Here we look at 12 crystals of space group Pm-3m that contain carbon. For each one, the table gives the elastic constant C12 and transverse speed of sound as calculated with PET-OMat-S using UPET 0.3.1.

| crystal | C12 (GPa) | transverse speed of sound (km/s) |
|---|---|---|
| Sc4CN3 | 107.45 | 5.25 |
| Y3TlC | 29.83 | 3.08 |
| Nb4CN3 | 128.96 | 3.77 |
| Fe3SnC | 118.90 | 3.62 |
| AlFe3C | 100.05 | 4.46 |
| V4CN3 | 160.81 | 5.08 |
| LiCo3C | 74.58 | 3.63 |
| Zr3NbC4 | 103.39 | 4.94 |
| MgMn3C | 65.40 | 3.46 |
| Sc3PbC | 39.14 | 3.51 |
| Sc3TlC | 39.90 | 3.61 |
| Fe3GeC | 102.16 | 3.74 |

One trend stands out: when the elastic constant C12 is higher, the transverse speed of sound is in most cases higher too. Looking closely, Fe3SnC and AlFe3C do not fit the pattern. The elastic constant C12 is 118.90 GPa for Fe3SnC and 100.05 GPa for AlFe3C, while the transverse speed of sound is 3.62 km/s for Fe3SnC and 4.46 km/s for AlFe3C, so the transverse speed of sound of Fe3SnC is lower. Of the crystals listed, 3 contain nitrogen. Their mean elastic constant C12 is 132.41 GPa, while the others have a mean of 74.82 GPa.